## Computed density, volume per atom and band gap for crystals that contain indium

I calculated the density, volume per atom and band gap of 11 crystals that contain indium with PBE+U in VASP and list the results in the table below. The mean atomic mass in the table is not a result of the calculations but follows directly from each formula.

```
crystal     structure  density (g/cm³)  mean atomic mass (u)  volume per atom (Å³)  band gap (eV)
YInCu2        Heusler             7.44                 82.70                  18.4            0.0
Ga2InCuO4       P-6m2             6.44                 47.73                  12.3            0.0
CrInO3            R3c             6.20                 42.96                  11.5            2.0
GaInCu2O4       P-3m1             6.09                 46.95                  12.8            0.7
ScAlIn2O4       P-3m1             5.63                 45.70                  13.5            0.0
Al2InCuO4       P-6m2             5.51                 37.04                  11.2            0.0
InCuSeS            Cc             5.08                 72.35                  23.7            0.3
Sc2InCuO4       P-6m2             4.96                 41.53                  13.9            0.0
NaMn2InTe4      I-42m             4.32                 94.76                  36.4            1.7
NaMn2InSe4      I-42m             4.02                 70.45                  29.1            1.8
NaMn2InS4       I-42m             3.10                 46.99                  25.1            2.3
```

I observe a tendency for the volume per atom to decrease as the density increases, with some exceptions. Compare YInCu2 and Al2InCuO4. The density of YInCu2 is higher (7.44 g/cm³ against 5.51 g/cm³), but its volume per atom is larger (18.4 Å³ against 11.2 Å³), contrary to the tendency. The atoms of YInCu2 are heavier on average than those of Al2InCuO4 (82.70 u against 37.04 u). Because density is the mean atomic mass divided by the volume per atom, this is why YInCu2 is denser, in spite of its larger volume per atom. Along the series NaMn2InS4 3.10 g/cm³, NaMn2InSe4 4.02 g/cm³, NaMn2InTe4 4.32 g/cm³, the density rises at every step. I find a mean density of 3.81 g/cm³ for the 3 crystals that contain sodium, and of 5.92 g/cm³ for all others. Of all entries, YInCu2 has the highest density (7.44 g/cm³) and NaMn2InS4 the lowest (3.10 g/cm³).